### Table of density, formation energy, density of states near the Fermi level and volume per atom: crystals of space group R-3m

We calculated the density, formation energy, density of states near the Fermi level and volume per atom of 10 crystals of space group R-3m with PBEsol in GPAW 26.7.0 and give the results in the table.

```json
[
  {"crystal": "YHg", "density (g/cm³)": 8.96, "formation energy (eV/atom)": -0.44, "DOS within 0.2 eV of the Fermi level (states/eV per atom)": 0.9, "volume per atom (Å³)": 26.8},
  {"crystal": "Li6ScPb", "density (g/cm³)": 3.15, "formation energy (eV/atom)": -0.03, "DOS within 0.2 eV of the Fermi level (states/eV per atom)": 0.8, "volume per atom (Å³)": 19.4},
  {"crystal": "SrGaAg2", "density (g/cm³)": 6.53, "formation energy (eV/atom)": -0.27, "DOS within 0.2 eV of the Fermi level (states/eV per atom)": 0.5, "volume per atom (Å³)": 23.7},
  {"crystal": "FePtSi4", "density (g/cm³)": 7.07, "formation energy (eV/atom)": -0.47, "DOS within 0.2 eV of the Fermi level (states/eV per atom)": 0.4, "volume per atom (Å³)": 14.2},
  {"crystal": "Sr2AlCdHg4", "density (g/cm³)": 9.46, "formation energy (eV/atom)": -0.37, "DOS within 0.2 eV of the Fermi level (states/eV per atom)": 0.4, "volume per atom (Å³)": 24.5},
  {"crystal": "ZrTiS4", "density (g/cm³)": 4.33, "formation energy (eV/atom)": -1.22, "DOS within 0.2 eV of the Fermi level (states/eV per atom)": 0.4, "volume per atom (Å³)": 17.1},
  {"crystal": "CuSn", "density (g/cm³)": 8.33, "formation energy (eV/atom)": 0.11, "DOS within 0.2 eV of the Fermi level (states/eV per atom)": 0.4, "volume per atom (Å³)": 18.2},
  {"crystal": "Li4GaIn2As", "density (g/cm³)": 4.84, "formation energy (eV/atom)": -0.33, "DOS within 0.2 eV of the Fermi level (states/eV per atom)": 0.3, "volume per atom (Å³)": 17.2},
  {"crystal": "AlGaCu", "density (g/cm³)": 5.62, "formation energy (eV/atom)": -0.15, "DOS within 0.2 eV of the Fermi level (states/eV per atom)": 0.3, "volume per atom (Å³)": 15.8},
  {"crystal": "ScNbC2", "density (g/cm³)": 5.88, "formation energy (eV/atom)": -0.70, "DOS within 0.2 eV of the Fermi level (states/eV per atom)": 0.2, "volume per atom (Å³)": 11.4}
]
```

Of the crystals in the table, YHg has the highest density of states near the Fermi level, 0.9 states/eV per atom, and ScNbC2 the lowest, 0.2 states/eV per atom. The volume per atom and the density of states near the Fermi level tend to go together. A larger volume per atom usually comes with a higher density of states near the Fermi level. One case against the tendency: Li4GaIn2As has a volume per atom of 17.2 Å³ and FePtSi4 one of 14.2 Å³, but the density of states near the Fermi level of Li4GaIn2As (0.3 states/eV per atom) is lower than that of FePtSi4 (0.4 states/eV per atom).